**Point defects in crystals that contain arsenic: calculated distance to the site's neighbours, change in volume per atom and density of states near the Fermi level**

Calculated values of distance to the site's neighbours, change in volume per atom and density of states near the Fermi level are reported here for 7 point defects in crystals that contain arsenic. They were obtained with VASP at the r2SCAN level.

| crystal | crystal structure | defect | mean distance to neighbours (Å) | change in volume (%) | DOS within 0.4 eV of the Fermi level (states/eV per atom) |
|---|---|---|---|---|---|
| BaRh2As2 | I4/mmm | Si-doped, cell of 25 atoms | 2.3528 | -0.20 | 0.62 |
| PtAs | NiAs type | 25% Ge | 2.5980 | -1.06 | 0.42 |
| CdSn2As2 | R-3m | 25% Mg | 2.8654 | -0.57 | 0.26 |
| Al3B5As8 | Cm | 10% Si | 2.3265 | 2.61 | 0.11 |
| TiAlAs | Fdd2 | Ta-doped, +2.4% biaxial strain in the (001) plane, cell of 24 atoms | 2.8358 | -0.01 | 0.31 |
| B4AsN3 | Pmm2 | 25% Ge | 2.3029 | 49.29 | 0.10 |
| Rh2As | antifluorite | P-doped, cell of 24 atoms | 2.4047 | -1.18 | 0.36 |

The change in volume per atom and the density of states near the Fermi level are inversely correlated in this set: a larger change in volume per atom is mostly accompanied by a lower density of states near the Fermi level. A comparison of Si-doped BaRh2As2 and P-doped Rh2As runs against this tendency. Si-doped BaRh2As2 has the larger change in volume per atom of the two (-0.20 % against -1.18 %), while its density of states near the Fermi level (0.62 states/eV per atom) is higher than that of P-doped Rh2As (0.36 states/eV per atom). The density of states near the Fermi level ranges from 0.10 states/eV per atom for B4AsN3 with 25% Ge to 0.62 states/eV per atom for Si-doped BaRh2As2.